Here are 9 crystals that contain magnesium with their minimum direct gaps. The values come from GLLB-SC calculations run in GPAW 26.7.0. For the geometries, I used structures that had already been relaxed with r2SCAN, a different method. The mean atomic mass isn't a calculated result. It follows directly from the formula.

| crystal | minimum direct gap (eV) | mean atomic mass (u) |
|---|---|---|
| Mg2NCl (R-3m) | 4.9 | 25 |
| MgZn3O4 (Amm2) | 3.0 | 36 |
| MgZn4O5 (Imm2) | 2.9 | 37 |
| MgSe (zinc blende) | 5.0 | 52 |
| MgSiSe3 (R-3) | 2.0 | 58 |
| Mg3Sb2 (P-3m1) | 2.0 | 63 |
| MgCdSe2 (P-6m2) | 1.2 | 74 |
| MgSnPbS3 (P3m1) | 1.1 | 74 |
| MgCdHg2Se4 (Pmm2) | 0.9 | 107 |

At the top end for minimum direct gap is MgSe with 5.0 eV. At the bottom is MgCdHg2Se4 with 0.9 eV. Going up in minimum direct gap, the mean atomic mass mostly goes down: a larger minimum direct gap tends to come with a lower mean atomic mass. A case that breaks the pattern is MgSe. Its minimum direct gap is larger than that of MgZn3O4 (5.0 eV vs. 3.0 eV), and still its mean atomic mass is higher, 52 u against 36 u for MgZn3O4.